Elk 10.4.9 was used with PBE+SOC to calculate the densities of states near the Fermi level of the 13 crystals that contain copper tabulated below. Geometry relaxation was done separately with PBEsol, and the resulting structures were used as they stood. Please note that the mean atomic mass is fixed by the formula alone and is not one of the calculated quantities.

```
crystal,structure,mean atomic mass (u),DOS within 0.2 eV of the Fermi level (states/eV per atom)
InCu2,P6/mmm,80.6,0.223
Zn2CuAu,Heusler,97.8,0.235
LiCu2,P6/mmm,44.7,0.279
CuAu,P4/mmm,130.3,0.293
In2Cu,CdI2 type,97.7,0.329
LuInCu2,Heusler,104.2,0.332
Al2Cu,I4/mmm,39.2,0.383
CuPt,WC type,129.3,0.438
YCu,CsCl type,76.2,0.581
LaCu2,P6/mmm,88.7,0.613
La2CuIrSb4,P-4m2,127.6,0.667
CoCu,WC type,61.2,1.011
CuRh,WC type,83.2,1.454
```

The density of states near the Fermi level of a crystal here gives little indication of its mean atomic mass. The values of density of states near the Fermi level span from 0.223 states/eV per atom (InCu2) up to 1.454 states/eV per atom (CuRh).